The table below lists the lattice parameter b, maximum atomic spin moment and lattice parameter a of 7 crystals of space group I-4m2, all calculated with PBE in VASP 6.6.1.

```
crystal     b (Å)  max. spin moment of an atom (μB)  a (Å)
BaFeAuAs2  6.0083                             2.851   6.00
TaFeO4     5.4795                             3.756   5.48
BaFeHgAs2  6.0576                             2.897   6.05
BaFeAgAs2  6.0254                             2.888   6.02
FeSbO4     5.5272                             3.765   5.53
Li2InFeO4  5.9910                             3.847   5.99
BaFeCuAs2  5.8127                             2.672   5.81
```

Here the relation is strict: the order of the crystals by lattice parameter a is exactly their order by lattice parameter b. If we split the table into the 3 crystals that contain oxygen and the remaining ones, the mean lattice parameter b is 5.6659 Å for the first group and 5.9760 Å for the second.